### Gold-doped crystals: substitution energy, change in volume per atom and distance to the site's neighbours

Each row is one of 13 gold-doped crystals. The columns give the substitution energy, change in volume per atom and distance to the site's neighbours. These were calculated in SevenNet with SevenNet-0.

| crystal | crystal structure | defect | substitution energy (eV) | change in volume (%) | mean distance to neighbours (Å) |
|---|---|---|---|---|---|
| MgRh2O4 | spinel | Au-doped, cell of 56 atoms | 5.71 | 1.04 | 2.2355 |
| CoNi3Si8 | Cmmm | Au-doped, cell of 24 atoms | 1.75 | 4.59 | 2.5803 |
| PtSi | Pnma | Au-doped, cell of 32 atoms | 1.55 | 0.96 | 2.7873 |
| PdPtSi2 | P2_1/m | Au-doped, −3% biaxial strain in the (010) plane, cell of 32 atoms | 1.33 | 0.79 | 2.7442 |
| Cd6Se5S | R3 | Au-doped, cell of 24 atoms | 1.33 | -1.00 | 2.5594 |
| Al2CdTe4 | I-4 | Au-doped, cell of 35 atoms | 0.67 | -1.02 | 2.7461 |
| InAs | zinc blende | Au-doped, cell of 32 atoms | 0.48 | -1.28 | 2.5537 |
| InNi3 | Cu3Au type | Au-doped, cell of 32 atoms | 0.10 | 2.00 | 2.7400 |
| LaScPd6 | P4/mmm | Au-doped, cell of 32 atoms | 0.04 | 0.29 | 2.8676 |
| Zr5CuPb3 | P6_3/mcm | Au-doped, cell of 36 atoms | -0.56 | 0.91 | 2.8516 |
| Al | I4/mmm | Au-doped, cell of 36 atoms | -0.65 | -0.11 | 2.8618 |
| MgNi | CsCl type | Au-doped, cell of 32 atoms | -1.03 | 2.05 | 2.7483 |
| ErYCu2 | Heusler | Au-doped, cell of 32 atoms | -1.19 | 0.97 | 3.0311 |

The substitution energy ranges from -1.19 eV for Au-doped ErYCu2 to 5.71 eV for Au-doped MgRh2O4. The distance to the site's neighbours and the substitution energy tend to move in opposite directions. A larger distance to the site's neighbours mostly goes with a lower substitution energy. The tendency does not hold for Au-doped PtSi and Au-doped InAs. The distance to the site's neighbours of Au-doped PtSi is larger (2.7873 Å, against 2.5537 Å for Au-doped InAs). Its substitution energy is higher (1.55 eV, against 0.48 eV). Au-doped LaScPd6 and Au-doped MgNi are another exception. Au-doped LaScPd6 has the larger distance to the site's neighbours (2.8676 Å against 2.7483 Å), but its substitution energy is higher: 0.04 eV against -1.03 eV.

Defect energies here are for neutral defects. Atoms come from or go to the pure elements.